The table below gives the work function, net spin moment per atom and density of states near the Fermi level of 7 films with (10-10) faces, calculated with LDA in Quantum ESPRESSO 7.5.

| crystal | crystal structure | film | work function (eV) | net moment per atom (μB) | DOS within 0.2 eV of the Fermi level (states/eV per atom) |
|---|---|---|---|---|---|
| NiPt(10-10) | R-3m | 4.6 Å | 5.65 | 0.5 | 1.84 |
| MnPdGe(10-10) | P-62m | 4.0 Å | 4.81 | 1.3 | 0.68 |
| LiFeS2(10-10) | P-3m1 | 5.8 Å | 5.09 | 0.0 | 0.41 |
| Al2Fe4Ni3(10-10) | – | 10 Å, Al at the surface | 4.43 | 1.1 | 1.05 |
| Cd3CuO4(10-10) | – | 12 Å, Cu at the surface | 5.95 | 0.1 | 0.37 |
| Fe4Ni3Ru2(10-10) | – | 10 Å, Ru at the surface | 5.02 | 1.2 | 1.57 |
| NiPd(10-10) | R-3m | 3.8 Å | 5.30 | 0.6 | 1.83 |

Of all the crystals listed, Cd3CuO4(10-10) has the largest work function (5.95 eV) and Al2Fe4Ni3(10-10) the smallest (4.43 eV). Here work function and net spin moment per atom tend to go in opposite directions: where the work function is larger, the net spin moment per atom is mostly smaller. A counterexample is NiPt(10-10), which has a larger work function than LiFeS2(10-10) (5.65 eV against 5.09 eV) and still a net spin moment per atom that is larger (0.5 μB against 0.0 μB). Averaged over the 3 crystals that contain iron, the work function is 4.85 eV, compared with 5.43 eV for the remaining ones.